# Volume per atom and shear modulus, calculated for crystals that contain nitrogen

Below are 8 crystals that contain nitrogen with their volume per atom and shear modulus. All values were calculated with PET-OMat-S+D3(BJ) using UPET.

| crystal | structure | volume per atom (Å³) | shear modulus (GPa) |
|---|---|---|---|
| InBAsN | Amm2 | 19.6 | 19 |
| Zn2NCl | R3m | 16.6 | 13 |
| H2C9S2Br2N2 | P-1 | 14.2 | 9 |
| Y3Sc2InN6 | P2/m | 13.1 | 114 |
| Sc5GaN6 | P-6m2 | 13.0 | 70 |
| Hf2GeN4 | Imma | 12.2 | 96 |
| Sc4InN5 | I4/m | 11.5 | 139 |
| Sc2AlIn2N5 | R3m | 11.2 | 123 |

As a tendency, a higher shear modulus goes with a smaller volume per atom. InBAsN and H2C9S2Br2N2 run against this: InBAsN has the higher shear modulus (19 GPa against 9 GPa), yet its volume per atom is larger, 19.6 Å³ against 14.2 Å³. The shear modulus of Sc4InN5 is the highest in the table, at 139 GPa, and that of H2C9S2Br2N2 the lowest, at 9 GPa.